Density and volume per atom across crystals that contain sulfur

Here are calculated density and volume per atom for 7 crystals that contain sulfur. The calculations were done with PBEsol+SOC in the unnamed plane-wave code. The mean atomic mass needs no calculation and follows directly from each formula.

```json
[
  {"crystal": "WS2 (R3m)", "density (g/cm³)": 7.53, "volume per atom (Å³)": 18.2, "mean atomic mass (u)": 82.65},
  {"crystal": "MoS2 (R3m)", "density (g/cm³)": 4.95, "volume per atom (Å³)": 17.9, "mean atomic mass (u)": 53.36},
  {"crystal": "SnS2 (CdI2 type)", "density (g/cm³)": 4.33, "volume per atom (Å³)": 23.4, "mean atomic mass (u)": 60.94},
  {"crystal": "PtS2 (CdI2 type)", "density (g/cm³)": 8.17, "volume per atom (Å³)": 17.6, "mean atomic mass (u)": 86.40},
  {"crystal": "CdS (wurtzite)", "density (g/cm³)": 4.86, "volume per atom (Å³)": 24.7, "mean atomic mass (u)": 72.23},
  {"crystal": "CdS (zinc blende)", "density (g/cm³)": 4.86, "volume per atom (Å³)": 24.7, "mean atomic mass (u)": 72.23},
  {"crystal": "ZnS (wurtzite)", "density (g/cm³)": 4.21, "volume per atom (Å³)": 19.2, "mean atomic mass (u)": 48.72}
]
```

On the whole, density rises with mean atomic mass in this table, with some exceptions. One case against the trend: for CdS (wurtzite) the mean atomic mass is 72.23 u and the density is 4.86 g/cm³, for MoS2 the mean atomic mass is 53.36 u and the density is 4.95 g/cm³. The higher mean atomic mass here comes with the lower density. The highest density in the table belongs to PtS2 (8.17 g/cm³), the lowest to ZnS (4.21 g/cm³).